The table below lists the distance to the site's neighbours and change in volume per atom of 20 chlorine-doped crystals, which we calculate with PET-OMat-S+D3(BJ) in UPET 0.3.1.

| crystal | crystal structure | defect | mean distance to neighbours (Å) | change in volume (%) |
|---|---|---|---|---|
| BaSrO2 | P-6m2 | Cl-doped, cell of 36 atoms | 2.91 | 2.805 |
| ZnCdSeS | Pmm2 | Cl-doped, cell of 32 atoms | 2.72 | 1.399 |
| Ga4SeS3 | P3m1 | Cl-doped, cell of 32 atoms | 2.53 | 0.970 |
| ZnS | P6_3mc | Cl-doped, cell of 48 atoms | 2.58 | 0.677 |
| HfSnSe3S | P3m1 | Cl-doped, cell of 24 atoms | 2.78 | 0.536 |
| W2Mo3Se7S3 | Cm | Cl-doped, cell of 30 atoms | 2.47 | 0.468 |
| MoS2 | P6_3/mmc | Cl-doped, +3.6% biaxial strain in the (0001) plane, cell of 24 atoms | 2.50 | 0.310 |
| WS2 | R3m | Cl-doped, cell of 48 atoms | 2.48 | 0.124 |
| ZrHfTeSeS2 | Pm | Cl-doped, cell of 24 atoms | 2.68 | -0.200 |
| WMo3Se3S5 | Pm | Cl-doped, cell of 24 atoms | 2.48 | -0.271 |
| ZrTiSeS3 | P3m1 | Cl-doped, cell of 24 atoms | 2.57 | -0.297 |
| HfS2 | CdI2 type | Cl-doped, cell of 27 atoms | 2.67 | -0.364 |
| W3MoSe5S3 | P3m1 | Cl-doped, cell of 36 atoms | 2.46 | -0.462 |
| HfSeS | P3m1 | Cl-doped, cell of 27 atoms | 2.67 | -0.520 |
| HfSnSeS3 | P3m1 | Cl-doped, cell of 24 atoms | 2.65 | -0.530 |
| YSiTe3 | P-31m | Cl-doped, cell of 30 atoms | 2.67 | -0.566 |
| CsK3Br4 | Im-3m | Cl-doped, cell of 32 atoms | 3.47 | -0.771 |
| ZrHf2SeS5 | P3m1 | Cl-doped, cell of 36 atoms | 2.64 | -1.008 |
| MgTe | R3m | Cl-doped, cell of 24 atoms | 2.71 | -1.300 |
| Na2BrF | P4/mmm | Cl-doped, cell of 32 atoms | 2.65 | -1.613 |

The change in volume per atom does not follow the distance to the site's neighbours in any clear way here. Of all crystals in the table, Cl-doped BaSrO2 has the largest change in volume per atom (2.805 %) and Cl-doped Na2BrF the smallest (-1.613 %).